The table below lists the distance to the site's neighbours, maximum atomic spin moment and change in volume per atom of 7 point defects in crystals that contain niobium, calculated with r2SCAN in VASP.

```
crystal	crystal structure	defect	mean distance to neighbours (Å)	max. spin moment of an atom (μB)	change in volume (%)
Nb2O5	C2/m	12.5% Ru	1.9565	1.82	-1.1
Ba3MgNb2O9	P-3m1	16.7% Ti	2.0093	0.09	-0.4
K3TaNb2O9	Cm	5.56% N	2.0573	0.54	0.8
TaNbAl2O8	Cm	12.5% P	2.3043	0.37	10.0
NbFeSb	half-Heusler	Ti-doped, cell of 24 atoms	2.5910	0.32	-0.2
Ba2NbFeO6	P4/mmm	8.33% Cl	2.6225	3.85	10.4
NbCu3S4	P-43m	Pb-doped, cell of 32 atoms	2.9592	0.33	3.8
```

As a general tendency, rather than a rule, the crystals with a larger distance to the site's neighbours are also those with a larger change in volume per atom. Ti-doped NbFeSb departs from this tendency: its distance to the site's neighbours is larger than that of K3TaNb2O9 with 5.56% N (2.5910 Å against 2.0573 Å), yet its change in volume per atom is smaller (-0.2 % against 0.8 %).